Table of change in volume per atom and substitution energy for point defects in crystals that contain palladium

The workflow computed change in volume per atom and substitution energy for 8 point defects in crystals that contain palladium. It used r2SCAN+SOC as the method and the unnamed code as the program. The results are collected in the following table.

| crystal | crystal structure | defect | change in volume (%) | substitution energy (eV) |
|---|---|---|---|---|
| CaNbPd6 | P4/mmm | Mg-doped, cell of 32 atoms | -1.35 | 0.2 |
| LiZrAlPd | F-43m | Ta-doped, cell of 32 atoms | -0.74 | 1.8 |
| Pd5SnP | P4/mmm | Ge-doped, cell of 28 atoms | -1.03 | 0.7 |
| LiPd2Sn | Heusler | Zn-doped, cell of 32 atoms | 0.44 | 0.4 |
| CuPd | CsCl type | Pt-doped, cell of 32 atoms | 1.15 | 0.5 |
| AlPd | P2_13 | Zn-doped, cell of 32 atoms | 0.01 | 1.0 |
| Cu3Pd | Cu3Au type | Au-doped, cell of 32 atoms | 0.55 | 0.1 |
| Pd | fcc | Ti-doped, cell of 27 atoms | -0.16 | -3.5 |

The change in volume per atom is largest for Pt-doped CuPd (1.15 %) and smallest for Mg-doped CaNbPd6 (-1.35 %). No clear tendency links the substitution energy to the change in volume per atom in these data.

The defects are neutral. Their energies refer to atoms exchanged with the pure elements.